# Results for crystals of three elements: minimum optical phonon frequency, mean nearest-neighbour distance and maximum zone-centre phonon frequency without LO shift

This page gives calculated minimum optical phonon frequency, mean nearest-neighbour distance and maximum zone-centre phonon frequency without LO shift for 7 crystals of three elements. The calculations were done in VASP at the optB88-vdW level. Keep in mind that the mean atomic mass is worked out from the formula alone.

```
crystal      structure  min. optical phonon at Γ (cm⁻¹)  mean atomic mass (u)  mean nearest-neighbour distance (Å)  max. phonon at Γ, no LO shift (cm⁻¹)
B4PN3            P-43m                           489.46                  14.5                                 1.67                                  1160
Al2SbP            P3m1                            68.39                  51.7                                 2.47                                   403
Al3NiCu2        P4/mmm                           109.02                  44.5                                 2.54                                   330
Al2SbAs           P3m1                            55.35                  62.7                                 2.54                                   347
KAuBr2           P-3m1                            29.66                  99.0                                 3.01                                   148
LiSnBi    half-Heusler                            95.08                 111.5                                 3.16                                   165
RbCdSb          P4/nmm                            39.60                 106.5                                 3.24                                   135
```

The mean nearest-neighbour distance ranges from 1.67 Å for B4PN3 up to 3.24 Å for RbCdSb. There is a rough trend that the maximum zone-centre phonon frequency without LO shift is lower where the mean nearest-neighbour distance is larger. LiSnBi and KAuBr2 do not follow this. The mean nearest-neighbour distance of LiSnBi is larger (3.16 Å versus 3.01 Å), but its maximum zone-centre phonon frequency without LO shift of 165 cm⁻¹ is higher than the 148 cm⁻¹ of KAuBr2.